This table holds calculated values of the lattice parameter a and density for 11 crystals of space group I4/mmm that contain tellurium, obtained with PBEsol in SIESTA.

```
crystal	a (Å)	density (g/cm³)
Ba2SnTe4	5.68	5.38
Sn3Te2S	4.37	6.08
Ba2HfTe4	5.49	6.13
In5Te3S2	4.25	6.28
ZnSn4Te5	4.42	6.49
Cd3Te2S	4.12	6.92
AgTeSe2	5.74	7.01
AgTe2Se	5.79	7.20
Pb3Te2S	4.47	8.01
Pb5Te4S	4.51	8.12
Hg5Te3S2	4.12	9.76
```

We find no clear connection between the density and the lattice parameter a of these crystals. The mean lattice parameter a is 4.31 Å among the 6 crystals that contain sulfur and 5.42 Å among the others.